# Calculated density, Poisson's ratio and volume per atom of crystals that contain tin

The density, Poisson's ratio and volume per atom of 14 crystals that contain tin were calculated with PBEsol in GPAW and are listed below. No calculation is needed for the mean atomic mass, which follows from the formula.

| crystal | density (g/cm³) | Poisson's ratio | volume per atom (Å³) | mean atomic mass (u) |
|---|---|---|---|---|
| ZnCdSn2Sb4 (I-4) | 5.8 | 0.30 | 32.34 | 113 |
| ZrSnO3 (cubic perovskite) | 6.1 | 0.30 | 14.00 | 52 |
| Si5Sn (P3m1) | 3.2 | 0.26 | 22.22 | 43 |
| Mg4SiSn (P4/mmm) | 2.9 | 0.22 | 23.18 | 41 |
| TiNi2Sn (Heusler) | 8.6 | 0.39 | 13.74 | 71 |
| Si5Sn (P2_1/m) | 3.2 | 0.24 | 22.13 | 43 |
| K2SnCl6 (Fm-3m) | 2.8 | 0.28 | 27.11 | 46 |
| PtSn (CsCl type) | 14.2 | 0.48 | 18.35 | 157 |
| Ag2SnTe3 (Cmc2_1) | 6.2 | 0.37 | 32.23 | 120 |
| Si2Ge3Sn (Cm) | 4.6 | 0.23 | 23.63 | 65 |
| CaSnTe2 (P4/mmm) | 5.5 | 0.27 | 31.33 | 103 |
| KYSn2O6 (Fm-3m) | 5.9 | 0.27 | 12.95 | 46 |
| CaSn3 (Cu3Au type) | 6.4 | 0.30 | 25.72 | 99 |
| Ti2SnPbO6 (I4mm) | 6.6 | 0.27 | 12.94 | 52 |

PtSn has the highest Poisson's ratio in the table, 0.48, and Mg4SiSn the lowest, 0.22. The mean atomic mass tends to be higher where the Poisson's ratio is higher.

Counterexample: ZrSnO3 and CaSnTe2. Poisson's ratio: 0.30 and 0.27. Mean atomic mass: 52 u and 103 u. So ZrSnO3 has the higher Poisson's ratio and yet the lower mean atomic mass. The tendency fails for K2SnCl6 and Si2Ge3Sn too: with 0.28 against 0.23, K2SnCl6 has the higher Poisson's ratio, but with 46 u against 65 u, its mean atomic mass is lower than that of Si2Ge3Sn.